Band gap, maximum zone-centre phonon frequency without LO shift, density and minimum optical phonon frequency in crystals that contain magnesium

This table covers 6 crystals that contain magnesium. Its columns hold the band gap, maximum zone-centre phonon frequency without LO shift, density and minimum optical phonon frequency, which we obtain from vdW-DF-C09 calculations in SIESTA 5.4.2.

```
crystal     structure  band gap (eV)  max. phonon at Γ, no LO shift (cm⁻¹)  density (g/cm³)  min. optical phonon at Γ (cm⁻¹)
MgCdAg2       Heusler          0.000                                   232              8.1                            104.9
MgInAg2       Heusler          0.000                                   213              7.9                             95.4
MgPb2TeSe2      P-3m1          0.514                                   235              7.2                             53.4
MgCdTe2          P3m1          1.386                                   255              4.7                             23.1
MgCdSe2          P3m1          1.425                                   285              4.4                             45.7
MgCdS2           P3m1          1.998                                   339              3.5                             61.2
```

Crystals with a larger band gap mostly have a lower density. We follow one element down its group in MgCdS2 3.5 g/cm³, MgCdSe2 4.4 g/cm³, MgCdTe2 4.7 g/cm³. The density rises at every step.